The 7 crystals of space group P-6m2 that contain nitrogen in the table come with their minimum direct gap and volume per atom. These are optB86b-vdW results from VASP.

| crystal | minimum direct gap (eV) | volume per atom (Å³) |
|---|---|---|
| BN | 4.410 | 8.824 |
| AlB3N4 | 2.374 | 10.675 |
| AlBN2 | 2.306 | 11.108 |
| GaBPN | 0.881 | 15.732 |
| InBPN | 0.859 | 17.247 |
| AlBPN | 0.834 | 15.481 |
| B2PN | 0.503 | 13.148 |

- Crystals with a larger minimum direct gap mostly have a smaller volume per atom.
- Compare GaBPN (minimum direct gap 0.881 eV, volume per atom 15.732 Å³) with B2PN (minimum direct gap 0.503 eV, volume per atom 13.148 Å³). Here the crystal with the larger minimum direct gap has the larger volume per atom.
- InBPN has the largest volume per atom here (17.247 Å³). BN has the smallest (8.824 Å³).